### Density, lattice parameter a and density of states near the Fermi level for a set of crystals of space group P6_3/mmc that contain carbon

This table covers 9 crystals of space group P6_3/mmc that contain carbon. Its columns show the density, lattice parameter a and density of states near the Fermi level. Each value is the result of a calculation with r2SCAN, done in GPAW 26.7.0.

```
crystal	density (g/cm³)	a (Å)	DOS within 0.2 eV of the Fermi level (states/eV per atom)
Nb3C2	7.504	3.1744	0.605
Hf3C2	12.232	3.2749	0.240
Nb2InC	8.227	3.1776	0.428
Nb2AlC	6.428	3.1016	0.377
Hf2AlC	9.893	3.2693	0.286
Nb2GaC	7.714	3.1337	0.414
V2PC	5.413	3.0767	0.420
Zr3C2	6.252	3.3203	0.237
Hf2TlC	13.396	3.3366	0.234
```

The density of states near the Fermi level ranges from 0.234 states/eV per atom for Hf2TlC up to 0.605 states/eV per atom for Nb3C2. Crystals with a larger lattice parameter a mostly have a lower density of states near the Fermi level. The rule is not strict, though. The tendency does not hold for Nb2InC and Nb2AlC. With 3.1776 Å against 3.1016 Å, Nb2InC has the larger lattice parameter a, but with 0.428 states/eV per atom against 0.377 states/eV per atom, its density of states near the Fermi level is higher.